We report the change in volume per atom, density of states near the Fermi level, distance to the site's neighbours and maximum atomic spin moment of 9 molybdenum-doped crystals. All values were obtained from PBE calculations performed with VASP.

| crystal | crystal structure | defect | change in volume (%) | DOS within 0.4 eV of the Fermi level (states/eV per atom) | mean distance to neighbours (Å) | max. spin moment of an atom (μB) |
|---|---|---|---|---|---|---|
| ZrNi5 | F-43m | Mo-doped, cell of 24 atoms | -1.88 | 1.1 | 2.7392 | 0.001 |
| TiNbCo4 | F-43m | Mo-doped, cell of 24 atoms | -0.66 | 1.6 | 2.7747 | 0.434 |
| Zr3VN4 | Pm-3m | Mo-doped, cell of 32 atoms | 0.12 | 0.4 | 2.3216 | 1.931 |
| Fe3Re | P6_3/mmc | Mo-doped, cell of 24 atoms | 0.33 | 1.1 | 2.5463 | 0.053 |
| Al2CoRu | Heusler | Mo-doped, cell of 32 atoms | 1.10 | 0.5 | 2.6292 | 1.099 |
| Zr2HfCrN4 | R3m | Mo-doped, cell of 32 atoms | 1.13 | 0.3 | 2.2253 | 2.292 |
| Ni | fcc | Mo-doped, cell of 27 atoms | 1.31 | 1.5 | 2.5048 | 0.621 |
| HfFe2 | cubic Laves | Mo-doped, cell of 24 atoms | 1.67 | 0.9 | 2.5166 | 1.949 |
| MnGa4 | Im-3m | Mo-doped, cell of 30 atoms | 2.38 | 0.3 | 2.5156 | 1.167 |

- The maximum atomic spin moment ranges from 0.001 μB for Mo-doped ZrNi5 to 2.292 μB for Mo-doped Zr2HfCrN4.
- A larger maximum atomic spin moment is, for the most part, accompanied by a smaller distance to the site's neighbours.
- One departure from the trend concerns Mo-doped HfFe2 and Mo-doped Ni: the maximum atomic spin moment of Mo-doped HfFe2 is larger (1.949 μB versus 0.621 μB), yet its distance to the site's neighbours (2.5166 Å) is larger than that of Mo-doped Ni (2.5048 Å).